For 7 point defects in crystals that contain fluorine, we calculated the maximum atomic spin moment and maximum gap near the Fermi level with PBE, running SIESTA. Here is what came out. The crystal structures were relaxed beforehand with PBEsol.

```
crystal  crystal structure                                                                     defect  max. spin moment of an atom (μB)  max. gap near the Fermi level (eV)
MnF2              P4_2/mnm                                                 Fe-doped, cell of 24 atoms                              4.57                                 1.3
KMnF3     cubic perovskite                                                 Ni-doped, cell of 40 atoms                              4.47                                 1.4
CsCdF3    cubic perovskite                                                                    16.7% O                              0.90                                 2.8
LiF              rock salt                                                  O-doped, cell of 32 atoms                              0.79                                 7.6
CaF2                I4/mmm  H interstitial, +1.5% biaxial strain in the (001) plane, cell of 25 atoms                              0.60                                 3.3
PbClF                 Pmmn           O-doped, −2% biaxial strain in the (100) plane, cell of 24 atoms                              0.35                                 3.1
LuYF6                 P2/m                    F vacancy (next to 3 F, 2 Lu and 1 Y), cell of 31 atoms                              0.21                                 5.3
```

Where the maximum atomic spin moment is larger, the maximum gap near the Fermi level is usually smaller. A case that breaks the pattern is O-doped LiF next to O-doped PbClF. Its maximum atomic spin moment is larger, 0.79 μB compared with 0.35 μB, and still its maximum gap near the Fermi level is larger, 7.6 eV compared with 3.1 eV. None of the other crystals reaches the maximum atomic spin moment of Fe-doped MnF2, which is 4.57 μB, and none goes below that of the F vacancy in LuYF6, which is 0.21 μB.